We ran SevenNet-l3i5 calculations in SevenNet on 10 point defects in crystals that contain tellurium, and the table shows the resulting change in volume per atom and distance to the site's neighbours.

```
crystal     crystal structure                                                                defect  change in volume (%)  mean distance to neighbours (Å)
Pb2TeS                   R-3m                                             O-doped, cell of 28 atoms                 0.194                             3.04
GaCd2AgTe4              I-42m                                            Sn-doped, cell of 32 atoms                 1.267                             2.87
MgTe                 wurtzite  Bi-doped, −0.5% biaxial strain in the (0001) plane, cell of 36 atoms                 0.478                             2.86
Hg5Te3Se2                 R3m                                            Cd-doped, cell of 30 atoms                -0.088                             2.85
Mg4Te3S                  P3m1                                            Bi-doped, cell of 32 atoms                 0.801                             2.85
GaCuHg2Te4                I-4                                            Mg-doped, cell of 40 atoms                 1.495                             2.81
Mg3Te2Se                I-4m2                                                              16.7% Mn                -1.306                             2.64
MgCd2Te3                 P3m1                                            As-doped, cell of 24 atoms                -1.382                             2.62
Zn4CdTeS4                 R3m                                            Ga-doped, cell of 30 atoms                 0.562                             2.49
Li2Cr3TeO8               R-3m                                            In-doped, cell of 28 atoms                 3.441                             2.19
```

We could not find any clear connection between the distance to the site's neighbours and the change in volume per atom in these crystals. Looking at the change in volume per atom, the values span from -1.382 % for As-doped MgCd2Te3 to 3.441 % for In-doped Li2Cr3TeO8.